I calculated the defect formation energy and outward shift of the neighbours for 13 point defects in crystals that contain gallium with PBE+D3(BJ), using GPAW 26.7.0, and put the results in the table below.

```
crystal	crystal structure	defect	defect formation energy (eV)	mean outward shift of neighbours (Å)
Ga3In5Se5S3	Cm	Se-on-In antisite (site 5 of 5), cell of 32 atoms	2.12	0.14
GaTlGe2Te2	R3m	Ga vacancy, cell of 23 atoms	1.92	-0.46
Ga3InTeSe3	P3m1	Ga vacancy (site 3 of 3), +2% biaxial strain in the (0001) plane, cell of 31 atoms	2.63	0.10
Ga3InSe4	P3m1	Se vacancy (site 2 of 4), cell of 31 atoms	3.06	-0.17
Ga2In2Se3S	P3m1	Se vacancy (site 3 of 3), cell of 31 atoms	3.02	-0.15
Ga8TeSe7	P3m1	Ga vacancy (site 1 of 8), cell of 47 atoms	2.56	-0.61
Ga3InS4	P3m1	Ga vacancy (site 2 of 3), cell of 31 atoms	3.46	0.06
GaSe	R3m	Ga-on-Se antisite (site 2 of 2), cell of 28 atoms	1.96	0.12
GaInSe2	R3m	Se vacancy (next to 3 In), −1.6% biaxial strain in the (0001) plane, cell of 27 atoms	1.55	-0.32
Ga4TeSe3	P3m1	Se-on-Te antisite, cell of 32 atoms	-0.67	-0.05
Ga2SeS	P3m1	Se-on-S antisite (site 2 of 4), cell of 48 atoms	0.30	0.05
Ga4TeSe2S	P3m1	Ga vacancy (site 3 of 4), cell of 31 atoms	1.24	-0.22
GaInSeS	P-6m2	Se vacancy, cell of 31 atoms	1.74	-0.27
```

Of all the crystals listed, the Ga vacancy in Ga3InS4 has the highest defect formation energy and the Se-on-Te antisite in Ga4TeSe3 the lowest defect formation energy: 3.46 eV and -0.67 eV, respectively. Comparing the defect formation energy with the outward shift of the neighbours across the table, there is no clear pattern.

Note on the defects: they are neutral, and the reference for added or removed atoms is the pure elements.